### Bulk modulus, volume per atom and elastic constant C44 of crystals with the antifluorite structure: calculated values

Each row of the table is one of 10 crystals with the antifluorite structure. The columns give bulk modulus, volume per atom and elastic constant C44, calculated with CHGNet 0.3.0 and the program the chgnet package.

```
crystal  bulk modulus (GPa)  volume per atom (Å³)  C44 (GPa)
Mg2Ge                 63.77                  22.1         14
Mg2Pd                 45.15                  21.3          9
Mg2Cu                 40.63                  20.2          9
Rb2Se                 18.22                  44.4          7
Mg2Si                 57.15                  21.5          6
Ga2Au                 70.70                  20.0          5
Al2Au                105.62                  18.5          4
Mg2Sn                 38.44                  26.4          4
Rb2S                  13.67                  39.8          3
Mg2Pb                 30.30                  27.9          1
```

The volume per atom and the bulk modulus are roughly opposed here. A larger volume per atom generally comes with a lower bulk modulus. An exception to the trend: Mg2Ge has a larger volume per atom than Mg2Cu (22.1 Å³ against 20.2 Å³), but a higher bulk modulus (63.77 GPa against 40.63 GPa). Look at Mg2Si 21.5 Å³, Mg2Ge 22.1 Å³, Mg2Sn 26.4 Å³, Mg2Pb 27.9 Å³. The crystals differ only in one element, which descends its group. The volume per atom increases throughout.